### Band gaps in crystals of space group P-6 that contain oxygen

I ran PBE calculations in GPAW 26.7.0 on 6 crystals of space group P-6 that contain oxygen to get their band gaps. The table gives the results. The geometries come from an earlier relaxation with PBEsol. Unlike the other columns, the mean atomic mass needs no calculation, since the formula fixes it.

| crystal | band gap (eV) | mean atomic mass (u) |
|---|---|---|
| HfSn5O6 | 0.0 | 72.3 |
| HfTi5O6 | 0.0 | 42.8 |
| YInH6O6 | 3.1 | 21.8 |
| LaYH6O6 | 3.9 | 23.6 |
| LuYH6O6 | 3.9 | 26.1 |
| YScH6O6 | 4.3 | 16.9 |

As a rule, a larger band gap goes with a lower mean atomic mass in this table. An exception I find is LuYH6O6, whose band gap (3.9 eV) is larger than that of YInH6O6 (3.1 eV) while its mean atomic mass (26.1 u) is higher than that of YInH6O6 (21.8 u).

Measured band gaps are usually larger than those calculated with PBE.